### Calculated density of states near the Fermi level and Fermi velocity for crystals of three elements

Using GPAW at the PBEsol+SOC level, we computed the density of states near the Fermi level and Fermi velocity of 9 crystals of three elements. The table collects these results. We did not relax the structures again, since they had already been relaxed with PBE. No calculation is behind the mean atomic mass. The formula of each crystal determines it.

```
crystal            mean atomic mass (u)  DOS within 0.2 eV of the Fermi level (states/eV per atom)  mean Fermi velocity (×10⁵ m/s)
In2SbAs (R-3m)                    106.6                                                      0.535                            7.78
In2SbP (R-3m)                      95.6                                                      0.490                            7.66
TaNbC2 (R-3m)                      74.5                                                      0.354                            7.21
Ni2CuSn (Heusler)                  74.9                                                      0.573                            5.96
ZrTaSi2 (Pmmm)                     82.1                                                      0.540                            5.46
Pd2TeSe (P-6m2)                   104.9                                                      0.552                            4.73
ZrTiSi2 (Pmmm)                     48.8                                                      0.524                            4.40
Ti2SiGe (Pmmm)                     49.1                                                      0.615                            3.56
TiMoSe2 (P-3m1)                    75.4                                                      0.783                            3.46
```

Crystals with a higher Fermi velocity mostly have a lower density of states near the Fermi level, although this is a tendency rather than a strict rule. A counterexample is found in Ni2CuSn and ZrTiSi2: 5.96 ×10⁵ m/s against 4.40 ×10⁵ m/s in Fermi velocity, so Ni2CuSn has the higher Fermi velocity, but 0.573 states/eV per atom against 0.524 states/eV per atom in density of states near the Fermi level, so its density of states near the Fermi level is higher.

In2SbAs and TaNbC2 likewise do not follow the pattern, because In2SbAs combines the higher Fermi velocity (7.78 ×10⁵ m/s versus 7.21 ×10⁵ m/s) with a density of states near the Fermi level that is higher (0.535 states/eV per atom versus 0.354 states/eV per atom). The Fermi velocity ranges from 3.46 ×10⁵ m/s for TiMoSe2 to 7.78 ×10⁵ m/s for In2SbAs. Split the table into the 3 crystals that contain titanium and the rest. The mean Fermi velocity is 3.81 ×10⁵ m/s in the first group and 6.47 ×10⁵ m/s in the second.